This table holds calculated density of states near the Fermi level and work function for 16 films with (110) faces. The method was optB88-vdW, and the program was VASP. Structures come from an earlier relaxation with PBEsol.

| crystal | crystal structure | film | DOS within 0.2 eV of the Fermi level (states/eV per atom) | work function (eV) |
|---|---|---|---|---|
| GaCoAgAu(110) | P4mm | 8.2 Å | 0.749 | 4.91 |
| V4Co5Si6(110) | – | 9 Å, V at the surface | 0.762 | 4.86 |
| NiPd(110) | – | 8 Å, Ni at the surface | 1.661 | 5.29 |
| MgCuBi(110) | half-Heusler | 11.2 Å | 0.209 | 4.26 |
| Zn2NiPt(110) | Pmmm | 10.7 Å | 0.370 | 5.13 |
| BeNi(110) | – | 11 Å, Be at the surface | 0.406 | 5.38 |
| Ti(110) | fcc | 22.9 Å | 1.644 | 3.56 |
| AlWAs(110) | I4mm | 11.6 Å | 0.606 | 4.33 |
| TaC(110) | rock salt | 6.3 Å | 0.416 | 4.49 |
| CoRuSi2(110) | P4/mmm | 4.1 Å | 0.737 | 5.18 |
| TiSiGe(110) | F222 | 8.4 Å | 0.573 | 4.25 |
| Be2GaNi3(110) | – | 11 Å, Ga at the surface | 0.389 | 4.32 |
| MnBe2Co(110) | Heusler | 5.6 Å | 0.692 | 5.08 |
| ZrN(110) | rock salt | 11.2 Å | 0.430 | 3.24 |
| Co5Mo4Si6(110) | – | 9 Å, Mo at the surface | 0.933 | 5.29 |
| NbO(110) | – | 8 Å, Nb at the surface | 0.707 | 3.74 |

The work function gives no useful guide to the density of states near the Fermi level for these crystals.